Below are change in volume per atom, maximum gap near the Fermi level and distance to the site's neighbours for 11 tin-doped crystals, as obtained from calculations with PBEsol in GPAW 26.7.0.

| crystal | crystal structure | defect | change in volume (%) | max. gap near the Fermi level (eV) | mean distance to neighbours (Å) |
|---|---|---|---|---|---|
| Al5InAs6 | Cm | Sn-doped, cell of 24 atoms | 2.5 | 0.64 | 2.65 |
| Al3Ga2InAs6 | Cm | Sn-doped, cell of 24 atoms | 2.5 | 0.38 | 2.65 |
| Al3Sb2P | Imm2 | Sn-doped, cell of 30 atoms | 2.4 | 0.73 | 2.63 |
| Ga3AlAs4 | I222 | Sn-doped, +0.5% biaxial strain in the (100) plane, cell of 32 atoms | 1.6 | 0.45 | 2.63 |
| GaAlAs2 | R3m | Sn-doped, cell of 28 atoms | 1.8 | 0.75 | 2.59 |
| SiGe | Imm2 | Sn-doped, cell of 30 atoms | 1.5 | 0.33 | 2.56 |
| TaCu3Se3S | R3m | Sn-doped, cell of 32 atoms | -0.6 | 1.25 | 2.54 |
| RbVF3 | cubic perovskite | Sn-doped, cell of 40 atoms | 5.3 | 1.05 | 2.24 |
| Ge3N4 | Fd-3m | Sn-doped, cell of 28 atoms | 2.5 | 1.61 | 2.11 |
| ScInN2 | P3m1 | Sn-doped, −1% biaxial strain in the (0001) plane, cell of 36 atoms | 0.8 | 1.26 | 2.09 |
| Si3GeO8 | C2 | Sn-doped, cell of 24 atoms | 3.7 | 3.87 | 1.93 |

The data show a tendency for maximum gap near the Fermi level to decrease as distance to the site's neighbours increases: entries with a larger distance to the site's neighbours mostly have a smaller maximum gap near the Fermi level. Compared with Sn-doped SiGe, Sn-doped Al5InAs6 has a larger distance to the site's neighbours (2.65 Å against 2.56 Å) but a larger maximum gap near the Fermi level (0.64 eV against 0.33 eV), contrary to the tendency. Of the crystals listed, 5 contain aluminium. Their mean distance to the site's neighbours is 2.63 Å, against 2.25 Å for the others.